### Calculated minimum direct gap, effective electron mass and volume per atom of crystals that contain gallium

For 14 crystals that contain gallium, we calculated the minimum direct gap, effective electron mass and volume per atom with LAK, using VASP, and the results are collected in the table below.

\begin{tabular}{lrrrr}
\hline
crystal & structure & minimum direct gap (eV) & electron mass (mₑ) & volume per atom (Å³) \\
\hline
Ga3In2As5 & Imm2 & 0.5 & 0.03 & 26.3 \\
GaAlSb2 & P-4m2 & 0.9 & 0.13 & 30.7 \\
GaInAsP & P-4m2 & 1.0 & 0.07 & 25.3 \\
GaBPN & P3m1 & 1.0 & 0.24 & 12.1 \\
GaIn2BN4 & Pm & 1.2 & 0.16 & 12.2 \\
GaAgSeS & I2\_12\_12\_1 & 1.5 & 0.17 & 24.4 \\
GaAlAs2 & P3m1 & 1.6 & 0.11 & 23.7 \\
GaAlAs2 & P-4m2 & 1.7 & 0.17 & 23.7 \\
YScGaN3 & Imm2 & 2.2 & 0.42 & 12.3 \\
GaAgO2 & R-3m & 2.3 & 0.34 & 12.6 \\
Ga2TeSeS & Cc & 2.5 & 0.43 & 28.8 \\
GaAlN2 & P-4m2 & 3.6 & 0.27 & 11.1 \\
AlGa2BN4 & Pm & 3.7 & 0.30 & 9.9 \\
Y2GaInO6 & R3 & 3.7 & 0.37 & 13.2 \\
\hline
\end{tabular}

Of the entries, 4 crystals contain arsenic, and their mean minimum direct gap is 1.2 eV, whereas the remaining crystals average 2.3 eV. As a rule, though not without exceptions, a larger minimum direct gap goes along with a larger effective electron mass in this set. An exception is GaAlAs2 (P3m1): its minimum direct gap is larger than that of GaBPN (1.6 eV against 1.0 eV), yet its effective electron mass is smaller (0.11 mₑ against 0.24 mₑ). The comparison of GaAlN2 with YScGaN3 departs from the tendency as well, since GaAlN2 has the larger minimum direct gap, 3.6 eV compared with 2.2 eV, while its effective electron mass is smaller, at 0.27 mₑ against 0.42 mₑ.